### A table of minimum optical phonon frequency and density for crystals of space group P3m1 that contain sulfur

Here we present minimum optical phonon frequency and density for 11 crystals of space group P3m1 that contain sulfur, all calculated with Stillinger-Weber in LAMMPS.

```
crystal      min. optical phonon at Γ (cm⁻¹)  density (g/cm³)
Hg3TeSeS                                  21              8.1
Cd5HgSe3S3                                34              5.8
Zn2Cd4TeS5                                41              4.9
Cd5Hg3SeS7                                26              6.0
Cd2Hg6Se3S5                               21              7.3
Cd5HgS6                                   39              5.3
Zn3CdS4                                   58              4.3
Zn6TeS5                                   38              4.4
Hg6Te2SeS3                                21              8.0
Zn5CdSe3S3                                43              4.8
Zn2TeS                                    85              5.0
```

The density and the minimum optical phonon frequency broadly move in opposite directions: where the density is higher, the minimum optical phonon frequency is mostly lower. Zn2TeS and Zn6TeS5 go against this trend: Zn2TeS has the higher density of the two (5.0 g/cm³ against 4.4 g/cm³), yet its minimum optical phonon frequency is higher (85 cm⁻¹ against 38 cm⁻¹). The mean minimum optical phonon frequency comes to 53 cm⁻¹ across the 5 crystals that contain zinc, and to 27 cm⁻¹ across the others.

These results do not tell us if every crystal listed can be made. Some exist only on paper.